The density and volume per atom of 11 crystals that contain aluminium were obtained from PET-MAD-S 1.6 calculations run in UPET, and the results are tabulated here. The mean atomic mass in the table was not a result of the calculations but followed from the formula.

```
crystal     structure  density (g/cm³)  volume per atom (Å³)  mean atomic mass (u)
AlB5N6           P3m1            3.444                   6.6                    14
Al3B5C           Amm2            3.256                   8.3                    16
Ti2AlCuO6          R3            4.787                   9.8                    28
AlP         rock salt            2.976                  16.2                    29
Sc3AlGa2N6       P3m1            4.200                  12.7                    32
AlGa4P5          Imm2            3.771                  20.3                    46
Al2B3As5           C2            4.497                  17.0                    46
Ti2TaAl6         C222            4.924                  16.4                    49
Al2Ga2Cu7       P-6m2            7.374                  13.1                    58
AlGa4As4N         R3m            5.104                  20.2                    62
AlCo2Bi          P2_1            9.983                  14.7                    88
```

Where the mean atomic mass was higher, the density was usually higher too. The tendency did not hold for AlGa4P5 and Ti2AlCuO6. AlGa4P5 had a mean atomic mass of 46 u and a density of 3.771 g/cm³, while Ti2AlCuO6 had 28 u and 4.787 g/cm³, so the higher mean atomic mass came with the lower density.

Although its atoms were heavier, AlGa4P5 was the less dense of the two, because they took up more room (20.3 Å³ per atom against 9.8 Å³ for Ti2AlCuO6). In the comparison of AlP with AlB5N6, the tendency was broken as well. The mean atomic mass of AlP was higher than that of AlB5N6 (29 u against 14 u), but its density was lower (2.976 g/cm³ against 3.444 g/cm³). For AlP the volume per atom was 16.2 Å³, and for AlB5N6 it was 6.6 Å³. This difference made AlP the less dense of the two, even though its atoms were heavier. The calculated density was highest for AlCo2Bi (9.983 g/cm³) and lowest for AlP (2.976 g/cm³).